All values in the table are calculated results: the mean nearest-neighbour distance, elastic constant C12 and transverse speed of sound of 13 crystals that contain aluminium, obtained with SevenNet-0 in SevenNet 0.13.0.

```
crystal	mean nearest-neighbour distance (Å)	C12 (GPa)	transverse speed of sound (km/s)
NbAlCoIr (P4mm)	2.5434	268	1.98
Al3NiRhIr (P3m1)	2.5520	170	1.64
AlFeCo2 (Heusler)	2.4701	163	2.92
Ti3Al3C5 (P6_3/mmc)	2.0547	154	5.42
TaAlCoNi (P4mm)	2.4985	153	2.23
V6AlSn (Pm-3)	2.4231	116	2.67
Ta3NbAl12 (Im-3m)	2.8248	116	1.66
La2YAlO6 (R-3)	2.0716	104	2.84
AlAuTeSe (R3m)	2.5202	58	1.25
Al5SbP2N2 (R3m)	2.1074	53	2.72
Al3SbAs2 (P3m1)	2.4956	42	2.52
Al3GaCd4As4S4 (R3m)	2.4156	36	2.05
Al3GaH12 (R-3m)	1.7265	12	3.78
```

- When we compare the transverse speed of sound with the mean nearest-neighbour distance, we see that a higher transverse speed of sound usually comes with a smaller mean nearest-neighbour distance.
- AlFeCo2 and Al5SbP2N2 depart from this pattern. The transverse speed of sound is higher for AlFeCo2 (2.92 km/s) than for Al5SbP2N2 (2.72 km/s), yet the mean nearest-neighbour distance of AlFeCo2, at 2.4701 Å, is larger than the 2.1074 Å found for Al5SbP2N2.
- Ta3NbAl12 comes out with the largest mean nearest-neighbour distance in the table, 2.8248 Å, while Al3GaH12 has the smallest, 1.7265 Å.